### Calculated maximum zone-centre phonon frequency without LO shift, minimum optical phonon frequency and lattice parameter a of crystals of space group P-4m2 that contain antimony

The maximum zone-centre phonon frequency without LO shift, minimum optical phonon frequency and lattice parameter a of 9 crystals of space group P-4m2 that contain antimony were calculated with MACE-MPA-0+D3(BJ), using MACE, and are collected in the table.

```
crystal      max. phonon at Γ, no LO shift (cm⁻¹)  min. optical phonon at Γ (cm⁻¹)   a (Å)
InAlSb2                                     294.0                            50.45  4.4714
B2SbAs                                      512.9                           128.95  3.5103
AlTlSb2                                     285.6                            43.67  4.5166
Al2SbP                                      380.2                           100.32  4.0674
GaAlSb2                                     300.1                            59.44  4.3392
AlBiSb2                                     291.1                            22.79  4.4633
Ga2SbP                                      334.6                            72.50  4.0311
GaIn3Sb2As2                                 215.1                            45.20  4.3887
In2SbP                                      288.0                            50.03  4.3921
```

- On the whole, the minimum optical phonon frequency is lower where the lattice parameter a is larger.
- Compare InAlSb2 with GaIn3Sb2As2: the lattice parameter a is 4.4714 Å and 4.3887 Å respectively, so InAlSb2 has the larger lattice parameter a, yet its minimum optical phonon frequency is higher (50.45 cm⁻¹ against 45.20 cm⁻¹).
- Splitting the table, the 5 crystals that contain aluminium average 4.3716 Å in lattice parameter a, while the others average 4.0806 Å.
- At 4.5166 Å, the lattice parameter a of AlTlSb2 is the largest in the table. That of B2SbAs, 3.5103 Å, is the smallest.
- No monotonic trend in the lattice parameter a appears down the group in Al2SbP 4.0674 Å, Ga2SbP 4.0311 Å, In2SbP 4.3921 Å.